**Computed mean nearest-neighbour distance, density and minimum direct gap in crystals that contain bismuth**

This table holds the mean nearest-neighbour distance, density and minimum direct gap of 8 crystals that contain bismuth. All values were computed in VASP at the PBEsol level.

| crystal | structure | mean nearest-neighbour distance (Å) | density (g/cm³) | minimum direct gap (eV) |
|---|---|---|---|---|
| Al4Bi2O9 | Pbam | 1.86 | 6.215 | 2.680 |
| YBiSbBrO4 | I4/mmm | 2.32 | 7.161 | 1.494 |
| K2NbBiO6 | R3 | 2.14 | 4.890 | 1.381 |
| K6BiSbO8 | P2 | 2.26 | 4.304 | 1.305 |
| Li3BiO4 | I-43m | 2.01 | 5.950 | 1.199 |
| K4AgAuBiSb | Cm | 3.12 | 4.891 | 1.175 |
| Li2NbBiO6 | Fm-3m | 2.14 | 5.295 | 0.983 |
| LiBiO3 | P2_1/c | 2.01 | 6.427 | 0.586 |

Knowing the minimum direct gap of a crystal in this set says little about its density.